### The ionisation energy, minimum direct gap and electron affinity of films that contain selenium

The table below lists the ionisation energy, minimum direct gap and electron affinity of 11 films that contain selenium, all of which I calculated with r2SCAN+D3(BJ) in VASP 6.6.1. The atomic positions and cell shapes come from a relaxation that I had done before with PBEsol.

```
crystal            crystal structure    film  ionisation energy (eV)  minimum direct gap (eV)  electron affinity (eV)
Na2Li2TeSe(11-20)                R3m   4.7 Å                   4.553                     2.98                   1.659
Sb4Te3Se3(010)                  C2/m   8.3 Å                   4.942                     0.92                   4.114
Hg2TeSe(010)                  Pmc2_1   7.7 Å                   5.082                     0.64                   4.442
BaSeS3(001)                   P2_1/m  20.4 Å                   5.146                     1.29                   3.858
Zn5TeSe2S2(100)                 Imm2   8.0 Å                   5.445                     2.00                   3.441
HgSe(110)                zinc blende   6.6 Å                   5.458                     0.93                   4.530
GaCuSe2(110)                   I-42d   5.9 Å                   5.486                     1.09                   4.711
ZnHgSe2(10-10)                P6_3mc   3.6 Å                   5.535                     1.30                   4.230
ZnHg4Se5(11-20)                  R3m   6.4 Å                   5.560                     1.15                   4.415
Cd2HgSeS2(11-20)                P3m1   8.4 Å                   5.946                     1.58                   4.369
MgSe(10-10)                 wurtzite  18.3 Å                   6.506                     3.20                   3.305
```

I found the largest minimum direct gap for MgSe(10-10), at 3.20 eV, while the smallest belongs to Hg2TeSe(010), at 0.64 eV. The electron affinity and the minimum direct gap mostly move in opposite directions: when the electron affinity is larger, the minimum direct gap is usually smaller. For ZnHg4Se5(11-20) and Sb4Te3Se3(010), the relation is reversed. The electron affinity of ZnHg4Se5(11-20) is larger (4.415 eV against 4.114 eV), but its minimum direct gap is larger (1.15 eV against 0.92 eV). I split the table into the 5 crystals that contain mercury and the rest. The first group has a mean minimum direct gap of 1.12 eV, the second one of 1.91 eV.